### Calculated density, lattice parameter a, formation energy and band gap: crystals of space group P3m1 that contain arsenic

What the table holds is the density, lattice parameter a, formation energy and band gap of 9 crystals of space group P3m1 that contain arsenic, and every value comes from an rSCAN calculation run in GPAW 26.7.0.

| crystal | density (g/cm³) | a (Å) | formation energy (eV/atom) | band gap (eV) |
|---|---|---|---|---|
| AlSbAs2 | 4.24 | 3.97 | -0.14 | 0.0 |
| In6SbAs2P3 | 5.20 | 4.28 | -0.32 | 0.0 |
| AlIn2SbAs2 | 5.11 | 4.31 | -0.33 | 0.0 |
| AlGaSbAs | 4.67 | 4.18 | -0.34 | 0.0 |
| Ga5InAs6 | 5.31 | 4.06 | -0.43 | 0.4 |
| AlInAs2 | 4.75 | 4.15 | -0.49 | 1.1 |
| AlGa5As6 | 4.98 | 4.02 | -0.49 | 1.1 |
| GaAlAs2 | 4.47 | 4.01 | -0.54 | 1.2 |
| Al6SbAs2P3 | 3.22 | 3.99 | -0.60 | 0.7 |

Broadly, crystals with a larger lattice parameter a also have a higher density, though not every pair follows this. Take AlIn2SbAs2 and Ga5InAs6, though. The lattice parameter a of AlIn2SbAs2 is larger, 4.31 Å to 4.06 Å, but its density, at 5.11 g/cm³, is lower than the 5.31 g/cm³ of Ga5InAs6. On average, the 4 crystals that contain indium come to a lattice parameter a of 4.20 Å, while the remaining crystals average 4.03 Å.